### Net spin moment per atom and density of states near the Fermi level computed for films with (001) faces

Calculated values of net spin moment per atom and density of states near the Fermi level for 7 films with (001) faces follow. Method: LDA (VWN), program: FLEUR. All geometries come from a prior relaxation with PBE.

```
crystal       crystal structure                     film  net moment per atom (μB)  DOS within 0.2 eV of the Fermi level (states/eV per atom)
GdScSb2(001)                  –  12 Å, Gd at the surface                       1.7                                                      0.206
MnCu5(001)                 P2/m                    6.3 Å                       0.6                                                      0.496
MnFeO2(001)            I4_1/amd                    8.9 Å                       2.1                                                      0.682
Fe2CoRh(001)               Cmcm                    8.3 Å                       2.1                                                      0.844
Fe3Cu2(001)                   –   9 Å, Cu at the surface                       1.5                                                      0.956
Fe(001)                       –   9 Å, Fe at the surface                       2.5                                                      0.976
Fe3Co2(001)                   –   9 Å, Co at the surface                       2.2                                                      1.544
```

Of all entries, Fe3Co2(001) reaches the highest density of states near the Fermi level (1.544 states/eV per atom), while GdScSb2(001) has the lowest (0.206 states/eV per atom). A higher density of states near the Fermi level tends to go with a larger net spin moment per atom in this set. Fe3Cu2(001) and MnFeO2(001) go against this: Fe3Cu2(001) has the higher density of states near the Fermi level (0.956 states/eV per atom against 0.682 states/eV per atom), yet its net spin moment per atom is smaller, 1.5 μB against 2.1 μB.